### Crystals that contain silver: minimum direct gaps

This table lists the minimum direct gaps of 6 crystals that contain silver, calculated with TASK in GPAW 26.7.0. All calculations start from structures previously relaxed with r2SCAN. Mean atomic masses are derived from the formulas and do not depend on the calculations.

| crystal | structure | minimum direct gap (eV) | mean atomic mass (u) |
|---|---|---|---|
| AlAgS2 | R-3m | 3.3 | 49.7 |
| AgBSe2 | I-42d | 2.8 | 69.2 |
| GaAgSiSe4 | I-4 | 3.1 | 74.5 |
| Ag2S | Cmcm | 2.1 | 82.6 |
| Ag2Se | Cmcm | 1.3 | 98.2 |
| Ag2Te | Cmcm | 1.0 | 114.4 |

A higher mean atomic mass goes, for most of the crystals, with a smaller minimum direct gap. One case that departs from this is GaAgSiSe4, whose mean atomic mass of 74.5 u exceeds the 69.2 u of AgBSe2, while its minimum direct gap of 3.1 eV is larger than the 2.8 eV of AgBSe2. Values of the minimum direct gap lie between 1.0 eV, for Ag2Te, and 3.3 eV, for AlAgS2.